**Computed density of states near the Fermi level, change in volume per atom and distance to the site's neighbours of point defects in crystals that contain hafnium**

For 10 point defects in crystals that contain hafnium, we calculated the density of states near the Fermi level, change in volume per atom and distance to the site's neighbours with PBE, using CP2K. The results are collected in the table.

```
crystal	crystal structure	defect	DOS within 0.4 eV of the Fermi level (states/eV per atom)	change in volume (%)	mean distance to neighbours (Å)
HfTi3N4	P4/mmm	12.5% C	0.37	0.9	2.1276
Hf3Ti2N5	Immm	10% C	0.35	0.7	2.1637
ZrHf5N6	P-6m2	6.67% W	0.26	-0.9	2.2229
Hf5Al2C3	R-3m	N-doped, cell of 30 atoms	0.27	-0.7	2.2568
Hf3NbN4	Pm-3m	16.7% Zr	0.38	0.7	2.2925
Hf2TiC3	P2/m	12.5% Sc	0.17	0.0	2.3318
Zr2Hf3C5	R-3m	6.67% N	0.15	-0.4	2.3472
HfTa2C3	I4/mmm	P-doped, cell of 30 atoms	0.30	3.1	2.4121
ZrHfN2	P4/mmm	25% Pb, +1% biaxial strain in the (001) plane	0.29	2.8	2.4309
Zr2HfN3	P-3m1	16.7% F	0.40	4.7	2.6154
```

In most cases, the crystals whose density of states near the Fermi level is higher are also those whose change in volume per atom is larger. Hf3NbN4 with 16.7% Zr and P-doped HfTa2C3 go against this tendency. The density of states near the Fermi level is 0.38 states/eV per atom for Hf3NbN4 with 16.7% Zr and 0.30 states/eV per atom for P-doped HfTa2C3, so it is higher for Hf3NbN4 with 16.7% Zr, but the change in volume per atom of Hf3NbN4 with 16.7% Zr is smaller: 0.7 % compared with 3.1 %. The density of states near the Fermi level ranges from 0.15 states/eV per atom for Zr2Hf3C5 with 6.67% N to 0.40 states/eV per atom for Zr2HfN3 with 16.7% F. On average, the density of states near the Fermi level is 0.22 states/eV per atom for the 4 crystals that contain carbon. For the remaining crystals it is 0.34 states/eV per atom.